# Crystals that contain titanium: density of states near the Fermi level, density and volume per atom

Here are calculated density of states near the Fermi level, density and volume per atom for 14 crystals that contain titanium. The calculations were done with r2SCAN-L in VASP 6.6.1. The mean atomic mass is not a calculated result. It follows from the formula.

| crystal | DOS within 0.2 eV of the Fermi level (states/eV per atom) | mean atomic mass (u) | density (g/cm³) | volume per atom (Å³) |
|---|---|---|---|---|
| TiSi2 (Cmcm) | 0.260 | 35 | 4.0 | 14.3 |
| Ti2N (rutile) | 0.489 | 37 | 4.9 | 12.3 |
| Ti3Al (Cu3Au type) | 1.025 | 43 | 4.3 | 16.4 |
| Y3TiN4 (Cmmm) | 0.214 | 46 | 5.9 | 13.1 |
| Ti3Ga (Cu3Au type) | 1.000 | 53 | 5.5 | 16.1 |
| TiAlCu6 (Pmm2) | 0.463 | 57 | 7.6 | 12.5 |
| Zr2TiSi2 (P4/mbm) | 0.983 | 57 | 5.4 | 17.6 |
| Ba2TiTaO6 (Fm-3m) | 0.238 | 60 | 7.5 | 13.3 |
| TiCu4Ag (F-43m) | 0.689 | 68 | 8.4 | 13.4 |
| Ti2AlW (P4/mmm) | 0.596 | 77 | 7.9 | 16.1 |
| TiCu4Pt (F-43m) | 0.420 | 83 | 10.7 | 12.9 |
| Ti2NiW (P4/mmm) | 0.919 | 85 | 9.5 | 14.8 |
| Ti2InW (P4/mmm) | 0.635 | 99 | 9.3 | 17.5 |
| TiTaMo4 (Cmmm) | 0.602 | 102 | 10.5 | 16.2 |

Sorting by density of states near the Fermi level puts the crystals roughly, but not exactly, in order of rising volume per atom. One exception is Ti2N: its density of states near the Fermi level is higher than that of Ba2TiTaO6 (0.489 states/eV per atom against 0.238 states/eV per atom), yet its volume per atom is smaller (12.3 Å³ against 13.3 Å³). The largest volume per atom in the table belongs to Zr2TiSi2 (17.6 Å³), the smallest to Ti2N (12.3 Å³).